**Crystals of two elements and their calculated density and band gap**

The table below lists the density and band gap of 13 crystals of two elements, as calculated with r2SCAN0 in VASP. The mean atomic mass in the table is not a result of the calculations. It follows directly from the chemical formula.

```
crystal    structure  density (g/cm³)  mean atomic mass (u)  band gap (eV)
ZrSe2      CdI2 type              5.4                 83.06            1.9
GaSb     zinc blende              5.7                 95.74            2.0
ZrS2       CdI2 type              3.8                 51.78            2.6
AgBr       rock salt              6.4                 93.89            3.1
AgCl       CsCl type              6.1                 71.66            3.1
BaTe       rock salt              5.0                132.47            3.2
AgI      zinc blende              5.5                117.39            3.4
CaSe       rock salt              3.8                 59.52            4.0
KI       zinc blende              2.2                 83.00            5.8
CsI        CsCl type              4.4                129.91            5.9
KI         rock salt              3.1                 83.00            6.0
KBr        rock salt              2.7                 59.50            6.7
SrCl2       fluorite              3.1                 52.84            7.7
```

A general tendency may be observed here: the larger the band gap, the lower, as a rule, the density. One exception is AgI. Its band gap of 3.4 eV exceeds the 2.6 eV of ZrS2, while its density, at 5.5 g/cm³, is higher than that of ZrS2, at 3.8 g/cm³. AgBr and ZrSe2 provide another counterexample. With 3.1 eV against 1.9 eV, AgBr has the larger band gap of the two, but its density, 6.4 g/cm³, is higher than the value of 5.4 g/cm³ for ZrSe2.